**Computed density of states near the Fermi level and maximum atomic spin moment for point defects in crystals that contain cobalt**

The table below lists density of states near the Fermi level and maximum atomic spin moment for 16 point defects in crystals that contain cobalt, calculated with LDA in VASP. Structures were not relaxed at this level but taken from an r2SCAN relaxation.

```
crystal   crystal structure                                              defect  DOS within 0.4 eV of the Fermi level (states/eV per atom)  max. spin moment of an atom (μB)
CoCuSn4              P4/mmm                          Mn-doped, cell of 24 atoms                                                       0.55                               2.5
CoPdO2                 R-3m                 Co-on-Pd antisite, cell of 28 atoms                                                       0.57                               1.1
Al2CoRu                R-3m                          Fe-doped, cell of 32 atoms                                                       0.61                               1.7
ZrCo2Si2             I4/mmm                           V-doped, cell of 25 atoms                                                       0.67                               0.2
MnGaCo2             Heusler                          Ni-doped, cell of 32 atoms                                                       0.73                               2.7
GaFeCo2             Heusler                          Ir-doped, cell of 32 atoms                                                       0.76                               2.7
NbAlCo2             Heusler                    H interstitial, cell of 33 atoms                                                       0.78                               0.9
TaAlCo2             Heusler                           V-doped, cell of 32 atoms                                                       0.79                               0.8
CrCo2Si             Heusler                          Nb-doped, cell of 32 atoms                                                       0.89                               2.1
TaCoW2                F-43m  W vacancy (next to 4 Co and 4 W), cell of 31 atoms                                                       0.91                               1.1
BeCo              CsCl type                          As-doped, cell of 32 atoms                                                       0.97                               0.2
Co                      hcp                          Ge-doped, cell of 36 atoms                                                       1.17                               1.6
FeCo2Si             Heusler                          Pt-doped, cell of 32 atoms                                                       1.25                               2.6
FeCo8Ni3              P-31m   Co-on-Ni antisite (site 2 of 2), cell of 36 atoms                                                       1.26                               2.3
CoPt                 P4/mmm                          Ru-doped, cell of 32 atoms                                                       1.33                               1.9
TaCo4Ir               F-43m                        Ta vacancy, cell of 23 atoms                                                       1.43                               1.5
```

3 of the crystals contain iron. Their mean maximum atomic spin moment is 2.5 μB, compared with 1.4 μB for the rest. Knowing the maximum atomic spin moment of a crystal here tells you little about its density of states near the Fermi level.